**On the distance to the site's neighbours and change in volume per atom of point defects in crystals that contain magnesium**

The table lists the distance to the site's neighbours and change in volume per atom of 11 point defects in crystals that contain magnesium, calculated with PBE in VASP.

```
crystal,crystal structure,defect,mean distance to neighbours (Å),change in volume (%)
Ca2LiMg,Heusler,"Zr-doped, cell of 32 atoms",3.202,-3.0
MgZnCd2O4,P3m1,"Cu-doped, cell of 32 atoms",2.005,-2.3
MgHgSe2,R3m,12.5% As,2.599,-0.4
MgZn5O6,P3m1,"Al-doped, cell of 36 atoms",1.817,-0.2
MgZn3O4,Pm,6.25% N,1.963,-0.1
BaMg2Bi2,P-3m1,"8.33% In, +1.5% biaxial strain in the (0001) plane",3.086,0.2
Mg5Ge,R32,"Cd-doped, cell of 24 atoms",3.149,0.2
MgZn3S4,Pmm2,"6.25% P, +3% biaxial strain in the (001) plane",2.428,0.3
MgSiO3,R32,"Al-doped, cell of 40 atoms",1.932,1.2
MgSe,rock salt,"I-doped, cell of 54 atoms",2.994,1.9
Mg2ZnCd3Te6,C222,"Bi-doped, cell of 24 atoms",3.114,2.5
```

No tendency connects the distance to the site's neighbours with the change in volume per atom among these crystals. BaMg2Bi2 with 8.33% In and Bi-doped Mg2ZnCd3Te6 have nearly the same distance to the site's neighbours, 3.086 Å and 3.114 Å, but clearly different change in volume per atom: 0.2 % against 2.5 %. The largest change in volume per atom in the table belongs to Bi-doped Mg2ZnCd3Te6, the smallest change in volume per atom to Zr-doped Ca2LiMg.